Computed values of bulk modulus, elastic constant C11, Young's modulus and elastic constant C13: crystals that contain cadmium

Calculations with rVV10 in VASP gave the bulk modulus, elastic constant C11, Young's modulus and elastic constant C13 shown here for 6 crystals that contain cadmium.

| crystal | structure | bulk modulus (GPa) | C11 (GPa) | Young's modulus (GPa) | C13 (GPa) |
|---|---|---|---|---|---|
| CdSnS2 | P4/mmm | 61 | 98.0 | 75.1 | 31 |
| CdPbS2 | P4/mmm | 60 | 96.8 | 74.5 | 27 |
| Al2Cd2Se5 | P-3m1 | 40 | 77.6 | 45.5 | 21 |
| CdCl2 | R-3m | 26 | 56.8 | 29.8 | 16 |
| CdCoSe2 | P-4m2 | 26 | 54.8 | 26.8 | 19 |
| CdI2 | R-3m | 21 | 41.3 | 23.7 | 12 |

Every entry holds the same rank in elastic constant C11 as in Young's modulus. CdI2 has the lowest Young's modulus in the table, at 23.7 GPa. The highest Young's modulus, 75.1 GPa, is found for CdSnS2.